For 8 crystals that contain hafnium, the minimum direct gap and mean nearest-neighbour distance shown below come from calculations with revPBE, run in SIESTA 5.4.2. The column for mean atomic mass is the exception here: it is read off the formula, not computed.

| crystal | structure | minimum direct gap (eV) | mean nearest-neighbour distance (Å) | mean atomic mass (u) |
|---|---|---|---|---|
| HfTiO4 | I4_1/a | 3.3 | 1.914 | 48 |
| HfO2 | rutile | 3.8 | 2.111 | 70 |
| HfTiO4 | P-4m2 | 2.4 | 1.991 | 48 |
| Hf2SnPbO6 | P4/mmm | 2.1 | 2.257 | 78 |
| HfPbO3 | cubic perovskite | 2.5 | 2.268 | 87 |
| HfTi2Pb3O9 | Cmmm | 2.2 | 2.132 | 69 |
| HfGeO4 | P6_3mc | 4.6 | 1.802 | 53 |
| HfO2 | Pbcn | 4.6 | 2.056 | 70 |

Where the mean nearest-neighbour distance is larger, the mean atomic mass is mostly higher too. Not every pair fits. With a mean nearest-neighbour distance of 1.991 Å, HfTiO4 (P-4m2) is ahead of HfGeO4 at 1.802 Å, but its mean atomic mass of 48 u is lower than the 53 u of HfGeO4. Looking at mean nearest-neighbour distance alone, HfPbO3 leads with 2.268 Å, and HfGeO4 trails with 1.802 Å.